The table lists the effective electron mass, effective hole mass and band gap of 6 crystals that contain lutetium. All values were calculated with revTPSS in VASP.

| crystal | electron mass (mₑ) | hole mass (mₑ) | band gap (eV) |
|---|---|---|---|
| LuYO3 (P3m1) | 0.44 | 0.80 | 4.324 |
| LuAlGa2O6 (R3) | 0.29 | 1.90 | 3.365 |
| LaLuAl2O6 (P-3m1) | 0.38 | 1.80 | 3.342 |
| KLuS2 (R-3m) | 0.46 | 0.47 | 2.092 |
| LuAgS2 (R-3m) | 0.52 | 0.30 | 1.819 |
| CsLuS2 (R-3m) | 0.40 | 0.48 | 1.817 |

LuAgS2 has the largest effective electron mass of the table, 0.52 mₑ. LuAlGa2O6 has the smallest, 0.29 mₑ. Where the effective electron mass is larger, the effective hole mass is mostly smaller. LuYO3 and CsLuS2 go against this tendency. LuYO3 has the larger effective electron mass, 0.44 mₑ against 0.40 mₑ. Yet its effective hole mass is larger, 0.80 mₑ against 0.48 mₑ.